# Crystals of space group Pmm2: calculated volume per atom and density

Using LDA within GPAW, we calculated the volume per atom and density of 12 crystals of space group Pmm2. The results are collected in the table.

```
crystal    volume per atom (Å³)  density (g/cm³)
Zr2HfTiO8                10.371              7.2
YScIn2N4                 12.256              7.1
Ni3Cu3Sn2                12.569             10.0
In2Cu3Ag3                15.196             10.2
Al3InP3N                 17.899              3.5
Zr3Hf4Sn                 21.058             10.9
Si7Sn                    21.175              3.1
AlIn2BAs4                22.000              5.4
LuZrHf2                  22.034             11.7
GaInAsP                  23.419              5.1
In6As4PN                 24.335              5.9
In3Sb                    25.118              7.7
```

Of all entries, LuZrHf2 shows the highest density, 11.7 g/cm³, whereas the density of Si7Sn, 3.1 g/cm³, is the lowest. For the crystals listed, the volume per atom shows no evident dependence on the density. In units of g/cm³, the density is 1.6605 times the mean atomic mass in u divided by the volume per atom in Å³. Crystals that contain zirconium, 3 in number, show a mean density of 9.9 g/cm³, whereas the others show a mean of 6.4 g/cm³.

As LDA commonly underestimates volumes by a small amount, the derived densities tend to exceed measurement slightly.